**Densities of states near the Fermi level of crystals that contain titanium**

The table below covers 13 crystals that contain titanium. The densities of states near the Fermi level in it were calculated with r2SCAN+rVV10, using the unnamed code. Just so it's clear, the relaxation of the structures was done earlier, with PBEsol. The mean atomic mass isn't something we calculated. It follows directly from the formula. It is worth keeping in mind that some of these crystals exist only on paper. The calculations say nothing about whether each one can actually be made.

\begin{tabular}{lrrr}
\hline
crystal & structure & DOS within 0.2 eV of the Fermi level (states/eV per atom) & mean atomic mass (u) \\
\hline
BaHfTi2O6 & P4/mmm & 0.455 & 50.75 \\
Ti2NiIrSi4 & Pm & 0.425 & 57.37 \\
Ti2Pt2Si3Ge & Pm & 0.563 & 80.35 \\
Ti4HgPbC2 & P-6m2 & 0.351 & 77.91 \\
TiNbO4 & I-4m2 & 0.433 & 34.13 \\
TiTa2CrW2 & C2/m & 0.392 & 138.24 \\
Ti2CrN3 & Immm & 0.342 & 31.63 \\
Ti3Al2Ni3 & Pm & 0.821 & 46.71 \\
Ti2PtIrSi4 & Pm & 0.404 & 74.42 \\
TiCr2S4 & C2/m & 0.410 & 40.01 \\
Ti2PdIrSi4 & Pm & 0.395 & 63.34 \\
ZrTi3CrN5 & I4mm & 0.351 & 35.69 \\
Ti2IrRuSi4 & Pm & 0.553 & 62.67 \\
\hline
\end{tabular}

Density of states near the Fermi level and mean atomic mass don't seem to be connected in any clear way for these crystals.